Calculated effective electron mass and effective hole mass of crystals that contain gallium

Calculated values of the effective electron mass and effective hole mass are given below for 11 crystals that contain gallium. They were obtained with rSCAN, using GPAW. The crystal structures had been relaxed beforehand with PBEsol. The column of mean atomic masses is derived from the formulae and does not depend on the calculations.

| crystal | electron mass (mₑ) | hole mass (mₑ) | mean atomic mass (u) |
|---|---|---|---|
| LiGaS2 (P-3m1) | 0.39 | 0.54 | 35.20 |
| Al3Ga3AsP5 (P3m1) | 0.32 | 0.36 | 43.33 |
| GaAlN2 (R3m) | 0.24 | 0.52 | 31.18 |
| Ga2HgS4 (Ama2) | 0.24 | 0.48 | 66.90 |
| AlGa2N3 (P3m1) | 0.22 | 0.49 | 34.74 |
| AlGaIn2P4 (P-42m) | 0.21 | 0.24 | 56.28 |
| Ga2AsP (P3m1) | 0.20 | 0.20 | 61.34 |
| Ga3In2N5 (C2) | 0.11 | 0.29 | 50.88 |
| AlGa2As3 (P3m1) | 0.08 | 0.16 | 65.20 |
| AlGaInAs3 (Imm2) | 0.07 | 0.15 | 72.72 |
| AlGaInAs3 (P3m1) | 0.06 | 0.14 | 72.72 |

Of all entries, the effective hole mass of LiGaS2 is the largest, with 0.54 mₑ. The effective hole mass of AlGaInAs3 (P3m1) is the smallest, with 0.14 mₑ. The effective hole mass and the effective electron mass are broadly related in the same sense, a larger effective hole mass usually going with a larger effective electron mass. Comparison of AlGa2N3 with Al3Ga3AsP5 shows a departure from this pattern. The effective hole mass of AlGa2N3 is larger (0.49 mₑ compared with 0.36 mₑ), whereas its effective electron mass is smaller (0.22 mₑ compared with 0.32 mₑ). Averaged over the 5 crystals that contain arsenic, the effective hole mass amounts to 0.20 mₑ. For the rest of the table the corresponding mean is 0.43 mₑ.